# Values of electron affinity, minimum direct gap and surface energy calculated for films that contain oxygen

We calculated the electron affinity, minimum direct gap and surface energy of 12 films that contain oxygen with PW91 in SIESTA 5.4.2 and list the results below.

```
crystal,crystal structure,film,electron affinity (eV),minimum direct gap (eV),surface energy (J/m²)
BaO2(001),I4/mmm,3.5 Å,1.242,2.95,0.30
MgO(001),rock salt,4.2 Å,1.590,3.60,1.01
Al2O3(100),C2/m,5.8 Å,3.017,4.19,0.82
ZnO(10-10),wurtzite,11.4 Å,4.843,1.11,1.07
ZrSiO4(110),F-43m,11.7 Å,4.242,1.17,1.41
Au2O3(010),Fdd2,13.0 Å,6.319,0.22,1.23
TiO2(001),P4_2/mnm,7.4 Å,4.051,1.55,1.66
TaInO4(010),P2/c,17.4 Å,4.122,2.94,0.76
MgZnO2(11-20),P3m1,9.9 Å,3.632,2.12,1.27
GeO2(0001),P3_121,13.4 Å,5.208,3.22,0.66
SnO2(100),rutile,7.2 Å,6.552,1.30,1.09
YTaO4(010),P2/c,10.8 Å,3.301,4.19,0.68
```

Ordered by electron affinity, the crystals fall roughly into the reverse order of minimum direct gap. Compared with TiO2(001), GeO2(0001) has a larger electron affinity (5.208 eV against 4.051 eV) but a larger minimum direct gap (3.22 eV against 1.55 eV), contrary to the trend. The smallest electron affinity, 1.242 eV, belongs to BaO2(001), and the largest, 6.552 eV, to SnO2(100).